## Table of mean nearest-neighbour distance, density and density of states near the Fermi level: crystals of four elements

Using SIESTA 5.4.2 at the PBE level, I obtained the mean nearest-neighbour distance, density and density of states near the Fermi level of 14 crystals of four elements, as listed below. Unlike the other columns, the mean atomic mass comes from the formula and not from any calculation.

| crystal | mean nearest-neighbour distance (Å) | density (g/cm³) | mean atomic mass (u) | DOS within 0.2 eV of the Fermi level (states/eV per atom) |
|---|---|---|---|---|
| Li2NbAgO4 (P-6m2) | 2.0190 | 4.330 | 35 | 0.20 |
| TaFePb2O6 (P4/mmm) | 2.1364 | 9.412 | 75 | 0.23 |
| Ca2TaFeO6 (P4/mmm) | 2.0852 | 5.561 | 41 | 0.26 |
| SrCaTa2O6 (Imm2) | 2.1360 | 7.453 | 59 | 0.27 |
| MgAgAuSn (F-43m) | 2.9679 | 9.238 | 112 | 0.34 |
| ZrTi2MoC4 (C2/m) | 2.1840 | 6.284 | 41 | 0.35 |
| WMoSiC (P3m1) | 2.2976 | 10.453 | 80 | 0.35 |
| InCuAu2Sb (P3m1) | 2.7668 | 10.910 | 139 | 0.38 |
| CoNiSiGe (Pm) | 2.3178 | 7.047 | 55 | 0.40 |
| Ti2Ta2CN3 (Pmm2) | 2.1545 | 10.197 | 64 | 0.40 |
| ZnInNiSb (P3m1) | 2.6020 | 7.573 | 90 | 0.40 |
| NbMoSi2Ge2 (F222) | 2.5954 | 7.082 | 65 | 0.49 |
| RbKCu2O3 (R-3m) | 2.1771 | 2.899 | 43 | 0.52 |
| La6ZnInC2 (P4/mmm) | 2.8299 | 6.008 | 104 | 1.03 |

The mean nearest-neighbour distance ranges from 2.0190 Å for Li2NbAgO4 up to 2.9679 Å for MgAgAuSn. Crystals with a higher mean atomic mass mostly have a larger mean nearest-neighbour distance as well. I note an exception in TaFePb2O6 and CoNiSiGe: TaFePb2O6 has the higher mean atomic mass (75 u, against 55 u for CoNiSiGe), while its mean nearest-neighbour distance of 2.1364 Å is smaller than the 2.3178 Å of CoNiSiGe. Nearly the same mean atomic mass does not mean the same mean nearest-neighbour distance here: Ti2Ta2CN3 has 64 u and 2.1545 Å, NbMoSi2Ge2 has 65 u and 2.5954 Å.